Worked example: the effective electron mass and Poisson's ratio of crystals of space group Cmcm

Here we look at 9 crystals of space group Cmcm. Their effective electron mass and Poisson's ratio, as listed below, are results of calculations with PBE, performed in VASP 6.6.1. The column of mean atomic masses requires no calculation of this kind, since it is determined by the formula alone.

| crystal | electron mass (mₑ) | Poisson's ratio | mean atomic mass (u) |
|---|---|---|---|
| Si | 0.30 | 0.2452 | 28.09 |
| Li4SiO4 | 0.62 | 0.2461 | 13.32 |
| K2LiSb | 0.16 | 0.2612 | 51.72 |
| NaLiH4Cl2O2 | 0.47 | 0.2692 | 13.69 |
| BiAsO4 | 0.50 | 0.2755 | 57.98 |
| K2AgBi | 0.16 | 0.2797 | 98.76 |
| WO3 | 0.37 | 0.3089 | 57.96 |
| TaSbO5 | 0.46 | 0.3257 | 54.67 |
| TaCuO3 | 1.15 | 0.3537 | 58.50 |

Among these crystals, the Poisson's ratio is highest for TaCuO3 and lowest for Si, with values of 0.3537 and 0.2452 respectively. In most cases, a crystal whose Poisson's ratio is higher also has a mean atomic mass that is higher. The trend does not hold for TaSbO5 and BiAsO4. Although the Poisson's ratio of TaSbO5 is higher (0.3257 compared with 0.2755), its mean atomic mass of 54.67 u is lower than the 57.98 u of BiAsO4. It is useful to divide the table into two groups. For the 3 crystals that contain lithium, the mean Poisson's ratio is 0.2588. For the other crystals it is 0.2981. Compare BiAsO4 with K2AgBi. With a Poisson's ratio of 0.2755 and 0.2797 respectively, they are very close in this respect, whereas the mean atomic mass is 57.98 u for BiAsO4 and 98.76 u for K2AgBi.